Calculated outward shift of the neighbours and maximum atomic spin moment for point defects in crystals that contain silicon

The table below lists 11 point defects in crystals that contain silicon with their outward shift of the neighbours and maximum atomic spin moment. All values were calculated with PBE in VASP 6.6.1.

| crystal | crystal structure | defect | mean outward shift of neighbours (Å) | max. spin moment of an atom (μB) |
|---|---|---|---|---|
| SiO2 | C2 | Si vacancy (site 3 of 4), cell of 23 atoms | -0.08 | 0.64 |
| Si2GeN4 | Cc | N vacancy (site 4 of 4), cell of 27 atoms | -0.07 | 0.14 |
| VNiSi | half-Heusler | V vacancy, cell of 23 atoms | 0.07 | 0.31 |
| Si5Sn3 | P-43m | Si vacancy (next to 4 Si), cell of 31 atoms | -0.53 | 0.00 |
| SnSiO4 | I4_1/amd | Sn vacancy, cell of 35 atoms | 0.12 | 0.46 |
| SiC | I-4m2 | C vacancy, +1% biaxial strain in the (001) plane, cell of 31 atoms | -0.01 | 0.11 |
| TiSiO4 | Pnc2 | Ti vacancy, cell of 23 atoms | 0.09 | 0.57 |
| Co2SiO4 | spinel | Si-on-Co antisite, cell of 28 atoms | -0.24 | 2.46 |
| FeCo2Si | Heusler | Si-on-Fe antisite, cell of 32 atoms | -0.05 | 2.81 |
| SiGeO4 | P2/c | Ge vacancy, cell of 23 atoms | 0.09 | 0.49 |
| CoNi2Si6 | P-3m1 | Co-on-Si antisite (next to 4 Ni), cell of 36 atoms | 0.11 | 0.95 |

If you sort the crystals by maximum atomic spin moment, the outward shift of the neighbours does not rise or fall in any clear pattern. The largest maximum atomic spin moment in the table belongs to the Si-on-Fe antisite in FeCo2Si, with 2.81 μB, and the smallest to the Si vacancy in Si5Sn3, with 0.00 μB.